Point defects in crystals that contain molybdenum: gap between filled and empty levels and maximum atomic spin moment

The table below lists the gap between filled and empty levels and maximum atomic spin moment of 8 point defects in crystals that contain molybdenum, calculated with HSE06 in VASP 6.6.1. Before these calculations, the structures had been relaxed with a different method, PBE.

| crystal | crystal structure | defect | gap between filled and empty levels (eV) | max. spin moment of an atom (μB) |
|---|---|---|---|---|
| TiV2MoO10 | P4mm | 10% Cl | 1.18 | 0.8 |
| V2MoO8 | – | Hf-doped, sheet, cell of 33 atoms | 2.77 | 0.7 |
| TiMoBi2O8 | C2 | Ti-on-Bi antisite (site 2 of 2), cell of 24 atoms | 1.07 | 0.7 |
| WMoS4 | – | In-doped, sheet, cell of 36 atoms | 0.99 | 0.6 |
| W3MoO12 | P4 | 8.33% N | 0.00 | 0.5 |
| Ba2ZnMoO6 | Fm-3m | N-doped, cell of 40 atoms | 0.77 | 0.5 |
| MoTe2 | – | 12.5% As, sheet | 0.45 | 0.3 |
| MoS2 | – | Nb-doped, sheet, cell of 36 atoms | 0.34 | 0.1 |

There is a clear tendency in the table. Crystals whose maximum atomic spin moment is larger usually have a gap between filled and empty levels that is larger. An exception is W3MoO12 with 8.33% N: its maximum atomic spin moment is larger than that of MoTe2 with 12.5% As (0.5 μB against 0.3 μB), yet its gap between filled and empty levels is smaller (0.00 eV against 0.45 eV). The gap between filled and empty levels ranges from 0.00 eV for W3MoO12 with 8.33% N up to 2.77 eV for Hf-doped V2MoO8.